Using MACE 0.3.16 at the MACE-MPA-0 level, we calculated the formation energy and mean nearest-neighbour distance of 13 crystals of space group Pm. The values are listed below. The mean atomic mass is determined by the formula and does not depend on the calculations.

```
crystal	formation energy (eV/atom)	mean nearest-neighbour distance (Å)	mean atomic mass (u)
ReMoSbS2	-0.370	2.46	93.61
Al2In2BiSbP2	-0.102	2.58	84.54
GaInAsP	-0.290	2.50	72.61
ZnCd3S4	-0.677	2.47	66.36
HfTiNi2Si4	-0.424	2.42	57.01
CoNi5Pd2Si8	-0.507	2.30	49.37
YAuH2O4	-1.526	1.45	43.99
Y7ScO12	-3.560	2.25	42.96
BaSrPb2S4O16	-2.018	1.67	42.65
YScGaN3	-1.151	2.15	40.93
AlIn2BN4	-0.325	1.81	40.43
Cs2AsPH4O8	-1.773	1.49	31.48
Be2AlGa3O8	-2.441	1.74	27.30
```

The highest formation energy here is that of Al2In2BiSbP2, -0.102 eV/atom, and the lowest is found for Y7ScO12, -3.560 eV/atom. If the crystals are compared in pairs, the one with the larger mean nearest-neighbour distance usually also has the higher formation energy. Compare ZnCd3S4 with AlIn2BN4: ZnCd3S4 has the larger mean nearest-neighbour distance (2.47 Å against 1.81 Å) but the lower formation energy (-0.677 eV/atom against -0.325 eV/atom). Y7ScO12 likewise does not follow the trend when set against YAuH2O4. Its mean nearest-neighbour distance is larger (2.25 Å versus 1.45 Å), whereas its formation energy is lower (-3.560 eV/atom versus -1.526 eV/atom). Averaged over the 5 crystals that contain oxygen, the formation energy is -2.264 eV/atom. The remaining crystals average -0.481 eV/atom.

Not all of these crystals are necessarily obtainable in practice. Some exist only on paper, and calculations like these cannot settle the question.